The table lists the band gap and ionisation energy of 7 films that contain bromine, calculated with r2SCAN in GPAW.

| crystal | crystal structure | film | band gap (eV) | ionisation energy (eV) |
|---|---|---|---|---|
| K5Br2Cl3(100) | C2/m | 6.6 Å | 3.94 | 5.5 |
| RbBr(110) | rock salt | 7.4 Å | 4.28 | 5.6 |
| NaBr(110) | rock salt | 10.5 Å | 4.38 | 6.2 |
| PbHBrO(100) | Pnma | 7.3 Å | 3.31 | 6.8 |
| LiBr(001) | rock salt | 13.8 Å | 5.73 | 6.9 |
| NaBrO3(001) | P2_13 | 6.7 Å | 4.86 | 7.1 |
| CaBrCl(110) | P2/m | 7.1 Å | 5.23 | 7.3 |

Most crystals with a higher ionisation energy also have a larger band gap, with some exceptions. Compare PbHBrO(100) and RbBr(110). With 6.8 eV, the ionisation energy of PbHBrO(100) is higher than the 5.6 eV of RbBr(110), yet its band gap, 3.31 eV, is smaller than 4.28 eV. The highest ionisation energy belongs to CaBrCl(110) with 7.3 eV, the lowest ionisation energy to K5Br2Cl3(100) with 5.5 eV.